### Lattice parameter a, density of states near the Fermi level and Fermi velocity in crystals with the Heusler structure

The table holds calculated lattice parameter a, density of states near the Fermi level and Fermi velocity. It covers 13 crystals with the Heusler structure. The calculations used optB88-vdW in CP2K. Mean atomic mass comes from the chemical formula alone, not from the calculations.

| crystal | a (Å) | DOS within 0.2 eV of the Fermi level (states/eV per atom) | mean Fermi velocity (×10⁵ m/s) | mean atomic mass (u) |
|---|---|---|---|---|
| YPd2Sn | 6.8325 | 0.533 | 5.18 | 105 |
| YPt2Sn | 6.8676 | 0.511 | 7.56 | 149 |
| Al2RhRu | 6.0077 | 0.292 | 8.07 | 64 |
| LuPd2Sn | 6.7511 | 0.462 | 5.76 | 127 |
| Al2CoRu | 5.8720 | 0.532 | 4.85 | 53 |
| Mg2AgAu | 6.6376 | 0.259 | 13.38 | 88 |
| AlRu2W | 6.1375 | 1.042 | 2.42 | 103 |
| CaCdAu2 | 7.0042 | 0.389 | 9.06 | 137 |
| Sc2AgAu | 6.8000 | 0.805 | 3.76 | 99 |
| CaCdPd2 | 6.7691 | 0.438 | 7.05 | 91 |
| Al2NiRu | 5.9012 | 0.422 | 4.37 | 53 |
| LiRh2As | 5.9708 | 0.632 | 2.38 | 72 |
| AlRu2Mo | 6.1358 | 0.973 | 2.38 | 81 |

Of all entries, CaCdAu2 has the largest lattice parameter a: 7.0042 Å. At the other end is Al2CoRu, with 5.8720 Å. In most cases a higher mean atomic mass goes with a larger lattice parameter a. This is a tendency, not a law. An exception: LuPd2Sn has a higher mean atomic mass than Sc2AgAu (127 u against 99 u). Its lattice parameter a is smaller all the same (6.7511 Å against 6.8000 Å). Split the table. The 5 crystals that contain ruthenium average 6.0108 Å in lattice parameter a. The others average 6.7041 Å.